**Results for crystals of three elements (densities of states near the Fermi level)**

For this table I ran FLEUR with revPBE on 11 crystals of three elements and took their densities of states near the Fermi level from the output. Before these calculations I had relaxed the crystal structures with PBEsol. The mean atomic mass I list is simply worked out from the formula of each crystal.

| crystal | structure | mean atomic mass (u) | DOS within 0.2 eV of the Fermi level (states/eV per atom) |
|---|---|---|---|
| CoNiPt2 | I-4m2 | 127 | 1.143 |
| TiNbMo2 | Heusler | 83 | 1.077 |
| Fe2Ni5Pt | P4/mmm | 75 | 0.761 |
| TaCu6W | P-6m2 | 93 | 0.755 |
| RuBiO3 | cubic perovskite | 72 | 0.706 |
| Co3AuSn4 | C2/m | 106 | 0.605 |
| NiCuCl4 | Cmmm | 44 | 0.490 |
| CrMoC2 | P-3m1 | 43 | 0.447 |
| Nb3RuN4 | P3m1 | 54 | 0.428 |
| Al2RhRu | P4/mmm | 64 | 0.387 |
| Nb2BAs | P6_3/mmc | 68 | 0.293 |

Of all the crystals here, CoNiPt2 has the highest density of states near the Fermi level, 1.143 states/eV per atom, and Nb2BAs the lowest density of states near the Fermi level, 0.293 states/eV per atom. Where the mean atomic mass is higher, the density of states near the Fermi level is mostly higher as well. Co3AuSn4 and Fe2Ni5Pt don't fit the trend. Although Co3AuSn4 has the higher mean atomic mass (106 u versus 75 u), its density of states near the Fermi level is lower: 0.605 states/eV per atom against 0.761 states/eV per atom.